For 14 crystals of space group R3 that contain oxygen, we calculated the formation energy and maximum atomic spin moment with PBEsol, using Quantum ESPRESSO 7.5. The results are collected in the table below.

```
crystal     formation energy (eV/atom)  max. spin moment of an atom (μB)
ZrTiMn2O6                       -2.531                             3.945
ScFeBi2O6                       -1.825                             3.708
ScFe2BiO6                       -1.846                             3.486
Fe2RuBiO6                       -1.104                             3.395
MnAl3O6                         -2.693                             3.234
TiMnCo2O6                       -1.793                             2.378
CrAl3O6                         -2.807                             2.351
NiSnBi2O6                       -1.217                             1.530
VAl3O6                          -2.845                             1.474
VIr3O6                          -0.847                             1.472
TiV3O6                          -2.558                             1.273
HfCdCuSnO6                      -1.814                             0.635
Ti2AlBiO6                       -2.452                             0.472
Ti3GaO6                         -2.674                             0.191
```

At the top end of the maximum atomic spin moment values sits ZrTiMn2O6 with 3.945 μB. At the bottom end is Ti3GaO6 with 0.191 μB. We find no clear relation between the formation energy and the maximum atomic spin moment in this table. Averaged over the 3 crystals that contain iron, the maximum atomic spin moment is 3.530 μB. For the remaining crystals it is 1.723 μB. For ScFeBi2O6 and HfCdCuSnO6 the formation energy is nearly the same, -1.825 eV/atom and -1.814 eV/atom, whereas the maximum atomic spin moment differs clearly: 3.708 μB for ScFeBi2O6 and 0.635 μB for HfCdCuSnO6.